## Results for oxygen vacancies: outward shift of the neighbours, gap between filled and empty levels and maximum shift of a host atom

All values in the table come from PBEsol calculations in VASP 6.6.1, and they cover the outward shift of the neighbours, gap between filled and empty levels and maximum shift of a host atom of 15 oxygen vacancies.

| crystal | crystal structure | defect | mean outward shift of neighbours (Å) | gap between filled and empty levels (eV) | max. shift of a host atom (Å) |
|---|---|---|---|---|---|
| WMoO6 | P4mm | O vacancy (next to 1 Mo), −1.6% biaxial strain in the (001) plane, cell of 31 atoms | 0.520 | 0.000 | 0.52 |
| CaV2O6 | C2/m | O vacancy (site 2 of 3), cell of 26 atoms | 0.143 | 0.116 | 0.31 |
| SiPbO3 | cubic perovskite | O vacancy, cell of 39 atoms | 0.109 | 0.809 | 0.11 |
| ZrHfTi2O8 | P2 | O vacancy (site 1 of 4), cell of 23 atoms | 0.074 | 0.257 | 0.14 |
| PbGeO3 | cubic perovskite | O vacancy, cell of 39 atoms | 0.045 | 0.866 | 0.24 |
| Na3SbO3 | I-43m | O vacancy, cell of 27 atoms | 0.012 | 1.196 | 0.23 |
| Sc2AlInO6 | R3 | O vacancy (site 2 of 2), cell of 39 atoms | 0.002 | 1.736 | 0.31 |
| Ga2O3 | C2/m | O vacancy (site 2 of 3), cell of 29 atoms | -0.038 | 1.954 | 0.36 |
| MgZn2CdO4 | P3m1 | O vacancy (next to 3 Mg and 1 Zn), cell of 31 atoms | -0.047 | 0.487 | 0.29 |
| Al4Bi2O9 | Pbam | O vacancy (site 3 of 4), cell of 29 atoms | -0.050 | 1.465 | 0.42 |
| Li6SbAsO8 | P2 | O vacancy (next to 1 As), cell of 31 atoms | -0.074 | 2.670 | 0.39 |
| Zn2AlGa3O8 | R-3m | O vacancy (next to 1 Al, 2 Ga and 1 Zn), cell of 27 atoms | -0.086 | 1.550 | 0.34 |
| ZnSb2O4 | P4_2/mbc | O vacancy (next to 2 Sb and 1 Zn), cell of 27 atoms | -0.115 | 1.129 | 0.24 |
| SiO2 | Ima2 | O vacancy (site 2 of 3), cell of 35 atoms | -0.308 | 5.733 | 0.39 |
| Cu2O | P4_2/nnm | O vacancy, +0.8% biaxial strain in the (001) plane, cell of 23 atoms | -0.325 | 0.886 | 0.33 |

There is a tendency for a larger outward shift of the neighbours to come with a smaller gap between filled and empty levels. The O vacancy in Ga2O3 and the O vacancy in Cu2O go the other way. The outward shift of the neighbours is -0.038 Å for the O vacancy in Ga2O3 and -0.325 Å for the O vacancy in Cu2O, so larger for the O vacancy in Ga2O3, but the gap between filled and empty levels of the O vacancy in Ga2O3 is larger, 1.954 eV against 0.886 eV. In terms of gap between filled and empty levels, the range runs from 0.000 eV for the O vacancy in WMoO6 up to 5.733 eV for the O vacancy in SiO2.